**Computed bulk modulus, Fermi velocity and Young's modulus for crystals of space group Cmcm**

The bulk modulus, Fermi velocity and Young's modulus of 7 crystals of space group Cmcm are listed in the table below. All values were calculated at the PBEsol level with the unnamed code.

| crystal | bulk modulus (GPa) | mean Fermi velocity (×10⁵ m/s) | Young's modulus (GPa) |
|---|---|---|---|
| ThGa | 84.65 | 3.832 | 113.16 |
| ThAl | 74.49 | 3.500 | 88.49 |
| CoRu | 317.61 | 2.572 | 398.07 |
| ThPt | 135.99 | 5.140 | 80.15 |
| ThRh | 128.04 | 5.725 | 62.42 |
| ThAu | 102.32 | 3.310 | 70.54 |
| ThIr | 147.54 | 6.107 | 68.99 |

The lowest Young's modulus is obtained for ThRh, with 62.42 GPa, and the highest for CoRu, with 398.07 GPa. A higher Young's modulus is generally accompanied by a lower Fermi velocity, although the trend is not strict. An exception is found for ThGa and ThAu. The Young's modulus of ThGa is higher (113.16 GPa against 70.54 GPa), yet its Fermi velocity is higher (3.832 ×10⁵ m/s against 3.310 ×10⁵ m/s).